Calculated values of formation energy and lattice parameter c follow for 6 crystals of space group Cmmm that contain oxygen. Method: PW91. Program: VASP 6.6.1.

```
crystal  formation energy (eV/atom)  c (Å)
Re2MoO9                      -1.757  3.802
W2MoO9                       -2.143  3.831
Cr2MoO9                      -1.546  3.707
MoTe2O9                      -1.208  3.823
MoS2O9                       -0.696  3.629
ZrSiO4                       -2.918  2.984
```

MoS2O9 has the highest formation energy in the table, at -0.696 eV/atom, and ZrSiO4 the lowest, at -2.918 eV/atom. In this set, the lattice parameter c does not follow the formation energy in any clear way.